# Calculated maximum atomic spin moment and maximum gap near the Fermi level for point defects in crystals that contain aluminium

I ran PW91 calculations in GPAW 26.7.0 for 9 point defects in crystals that contain aluminium, and the table gives their maximum atomic spin moment and maximum gap near the Fermi level. Before these calculations, I relaxed the crystal structures with PBEsol.

```
crystal,crystal structure,defect,max. spin moment of an atom (μB),max. gap near the Fermi level (eV)
AlB5N6,R3,"B vacancy (site 1 of 3), cell of 47 atoms",0.14,4.67
AlGa3O6,R3,"Ga vacancy (site 3 of 3), cell of 39 atoms",0.28,3.14
Al2O3,R-3c,"As-doped, cell of 40 atoms",0.29,2.38
LiAlS2,R3m,"Pb-doped, cell of 28 atoms",0.21,1.80
AlGaO3,C2/m,"Pb-doped, cell of 30 atoms",0.19,1.53
GaAlN2,P3m1,"Al vacancy (site 2 of 2), cell of 31 atoms",0.25,1.50
Al2Ga3InN6,P3m1,"N vacancy (site 4 of 6), cell of 35 atoms",0.05,1.09
GaAl3N4,P3m1,"Fe-doped, cell of 32 atoms",3.65,0.65
AlGa4InP6,Cm,"Ga-on-P antisite (site 2 of 6), cell of 24 atoms",0.00,0.44
```

Of the crystals in the table, the B vacancy in AlB5N6 has the largest maximum gap near the Fermi level, at 4.67 eV, and the Ga-on-P antisite in AlGa4InP6 has the smallest maximum gap near the Fermi level, at 0.44 eV. In this table, the maximum gap near the Fermi level and the maximum atomic spin moment show no clear relation. For the crystals that contain gallium, 6 in all, the mean maximum gap near the Fermi level comes to 1.39 eV, against 2.95 eV for the remaining ones.